**Calculated band gaps for a set of crystals of space group R3 that contain selenium**

Calculations with GPAW 26.7.0 at the PBE level supply the band gaps of the 7 crystals of space group R3 that contain selenium assembled in the table. The geometries entering these calculations stem from an earlier relaxation with PBEsol. Unlike the other entries, the mean atomic mass is taken from the formula rather than from the calculations.

| crystal | band gap (eV) | mean atomic mass (u) |
|---|---|---|
| Al2GaInSe6 | 0.25 | 71.23 |
| Pt3TeSe3S2 | 0.00 | 112.65 |
| Li2TaNbSe6 | 0.49 | 76.16 |
| ScAlGa2Se6 | 0.80 | 68.52 |
| AlGaIn2Se6 | 0.00 | 80.02 |
| Sc2AlInSe6 | 0.74 | 70.55 |
| AlGa2InSe6 | 0.00 | 75.51 |

On the whole, the band gap and the mean atomic mass move in opposite directions: where the band gap is larger, the mean atomic mass is usually lower. A counterexample is provided by Li2TaNbSe6, whose band gap is larger than that of Al2GaInSe6 (0.49 eV against 0.25 eV) while its mean atomic mass is higher (76.16 u against 71.23 u). As is usual for PBE, the calculated band gaps are likely to be smaller than measured values.